**Minimum direct gap and effective electron mass of crystals of three elements**

Calculations with WC in FLEUR give the minimum direct gap and effective electron mass of the 15 crystals of three elements shown in the table. The crystal structures were relaxed beforehand with PBE. Note on the columns: the mean atomic mass is obtained from the formula, not from the calculations.

```
crystal         structure  minimum direct gap (eV)  mean atomic mass (u)  electron mass (mₑ)
KBH4                F-43m                    6.359                   9.0                 0.7
B2PN                 P3m1                    0.902                  16.7                 0.4
Sc3AlO6                R3                    4.378                  25.8                 2.4
CaTiO3   cubic perovskite                    2.293                  27.2                 0.5
LiYF4                R-3m                    6.808                  28.6                 0.6
MgZnO2              P-4m2                    1.801                  30.4                 0.3
KYF4                 R-3m                    7.199                  34.0                 0.6
Si2SnC3              P3m1                    2.421                  35.2                 0.3
K8SeO3              Pm-3m                    1.384                  36.6                 0.4
Ge3SnO8              Cmmm                    0.767                  38.7                 0.2
GeSn3O8              Cmmm                    0.525                  46.4                 0.2
BaTiO3   cubic perovskite                    1.846                  46.6                 0.6
AlBi3O6                R3                    2.475                  75.0                 1.5
LiYTe2                R3m                    2.005                  87.8                 2.4
Ba2TeO               P3m1                    1.254                 104.6                 0.3
```

As a rule, though not without exception, a crystal with a larger minimum direct gap also has a larger effective electron mass. An exception: LiYF4 has a larger minimum direct gap than LiYTe2 (6.808 eV and 2.005 eV), but the effective electron mass of LiYF4, 0.6 mₑ, is smaller than that of LiYTe2, 2.4 mₑ.